Sheets that contain boron, calculated band gap and mean nearest-neighbour distance

Listed below are 12 sheets that contain boron with their band gap and mean nearest-neighbour distance, as computed with rev-vdW-DF2 in VASP.

| crystal | form | band gap (eV) | mean nearest-neighbour distance (Å) |
|---|---|---|---|
| B2O3 | 3 layers | 4.771 | 1.3741 |
| BN | turned 180°, N over B | 4.425 | 1.4492 |
| InB2N3 | single layer | 3.008 | 1.5666 |
| AlB5N6 | 2 layers | 2.667 | 1.4886 |
| B2AsN | 2 layers | 1.421 | 1.5966 |
| B3P2N | single layer | 0.919 | 1.5959 |
| BP | parallel, B over a hollow | 0.789 | 1.8530 |
| BAs | single layer | 0.778 | 1.9559 |
| AlBCO | 2 layers | 0.761 | 1.7121 |
| B2SeC | single layer | 0.641 | 1.7445 |
| B2TeC | parallel, B over Te | 0.000 | 1.8026 |
| BSb | turned 180°, Sb over Sb | 0.000 | 2.1631 |

The band gap tends to fall as the mean nearest-neighbour distance rises across the table. BP departs from this tendency: its mean nearest-neighbour distance is larger than that of AlBCO (1.8530 Å against 1.7121 Å), yet its band gap is larger (0.789 eV against 0.761 eV). For the 3 crystals that contain carbon, the band gap averages 0.467 eV. The remaining crystals average 2.086 eV.